Calculated volume per atom, Young's modulus and lattice parameter c of crystals of space group R-3 that contain oxygen

This section collects volume per atom, Young's modulus and lattice parameter c for 6 crystals of space group R-3 that contain oxygen. The values are results of PET-MAD-S 1.6+D3(BJ) calculations carried out with UPET.

| crystal | volume per atom (Å³) | Young's modulus (GPa) | c (Å) |
|---|---|---|---|
| MgSnO3 | 11.182 | 226 | 14.051 |
| MgGeO3 | 9.615 | 273 | 13.696 |
| MgSiO3 | 8.666 | 339 | 13.481 |
| Na2MoSnO6 | 11.528 | 142 | 13.441 |
| Ba3WO6 | 18.227 | 70 | 12.000 |
| Mg3WO6 | 10.753 | 187 | 10.132 |

There is a general tendency for the Young's modulus to be lower in crystals whose volume per atom is larger. Not every pair follows the rule. For MgSnO3 the volume per atom is 11.182 Å³ and for Mg3WO6 it is 10.753 Å³, yet the Young's modulus of MgSnO3 (226 GPa) is higher than that of Mg3WO6 (187 GPa). Each step down the group in the series MgSiO3 339 GPa, MgGeO3 273 GPa, MgSnO3 226 GPa brings a lower value of the Young's modulus.